Below are 10 crystals that contain indium with their basal-plane lattice thermal conductivity at 300 K, refractive index, maximum zone-centre phonon frequency without LO shift and minimum optical phonon frequency. Each value was calculated in VASP with PBEsol.

\begin{tabular}{lrrrrr}
\hline
crystal & structure & basal-plane lattice thermal conductivity at 300 K (W/(m K)) & long-wavelength refractive index & max. phonon at Γ, no LO shift (cm⁻¹) & min. optical phonon at Γ (cm⁻¹) \\
\hline
YAl2InN4 & I-4 & 21.6 & 2.50 & 673 & 163 \\
ScInO3 & R32 & 9.9 & 2.18 & 611 & 156 \\
AlInO3 & R32 & 8.8 & 2.03 & 668 & 149 \\
ScInN2 & I-42d & 31.1 & 2.60 & 608 & 132 \\
YInN2 & P-4m2 & 45.7 & 2.70 & 558 & 130 \\
GaInO3 & R32 & 9.1 & 2.19 & 622 & 130 \\
YSc2InN4 & R-3m & 10.8 & 3.19 & 609 & 96 \\
Y2ScInN4 & R-3m & 9.6 & 3.14 & 581 & 93 \\
Lu2InN3 & P-3m1 & 15.8 & 3.07 & 579 & 84 \\
Al2InAsP2 & I-4m2 & 29.7 & 3.09 & 418 & 78 \\
\hline
\end{tabular}

Among these crystals, the refractive index of YSc2InN4 is highest, at 3.19. The refractive index of AlInO3 is lowest, at 2.03. In most cases, the minimum optical phonon frequency is lower where the refractive index is higher. This is a tendency, not a rule.

The trend does not hold for YAl2InN4 and AlInO3. Refractive index: 2.50 for YAl2InN4, 2.03 for AlInO3. Minimum optical phonon frequency: 163 cm⁻¹ for YAl2InN4, 149 cm⁻¹ for AlInO3. So YAl2InN4 has the higher refractive index, but its minimum optical phonon frequency is higher. YSc2InN4 and Lu2InN3 are another exception. YSc2InN4 has the higher refractive index (3.19 against 3.07), but its minimum optical phonon frequency is higher: 96 cm⁻¹ against 84 cm⁻¹.

Not all of these crystals may be possible to make. Calculations of this kind do not show this. Some exist only on paper.